**Calculated maximum atomic spin moment, work function, mean nearest-neighbour distance and density of states near the Fermi level across films with (101) faces**

The table below lists the maximum atomic spin moment, work function, mean nearest-neighbour distance and density of states near the Fermi level of 10 films with (101) faces, all calculated with PBEsol in VASP.

```
crystal        crystal structure                     film  max. spin moment of an atom (μB)  work function (eV)  mean nearest-neighbour distance (Å)  DOS within 0.2 eV of the Fermi level (states/eV per atom)
Gd2BiO2(101)              I4/mmm                    7.4 Å                               6.8                 2.7                                 2.40                                                        0.3
CaCo2As2(101)                  –   7 Å, As at the surface                               0.0                 4.5                                 2.37                                                        0.6
RbFe2As2(101)             I4/mmm                    3.6 Å                               2.1                 4.2                                 2.54                                                        0.6
CsFe2As2(101)             I4/mmm                    3.6 Å                               2.1                 4.1                                 2.56                                                        0.7
LaCo2As2(101)             I4/mmm                    7.5 Å                               0.0                 4.3                                 2.40                                                        0.7
BaFe2As2(101)             I4/mmm                    3.7 Å                               2.1                 4.2                                 2.51                                                        0.8
FeNi(101)                 P4/mmm                   12.1 Å                               2.7                 5.0                                 2.45                                                        0.8
TlNi2SO(101)                   –    7 Å, O at the surface                               0.3                 4.7                                 2.12                                                        0.9
Co10B3C2(101)                  –    8 Å, C at the surface                               1.2                 4.6                                 1.99                                                        1.2
Pd3Pt2Ru(101)                  –  14 Å, Ru at the surface                               0.2                 5.3                                 2.67                                                        1.7
```

We find no obvious pattern linking the maximum atomic spin moment to the mean nearest-neighbour distance across the table. The mean nearest-neighbour distance ranges from 1.99 Å for Co10B3C2(101) up to 2.67 Å for Pd3Pt2Ru(101).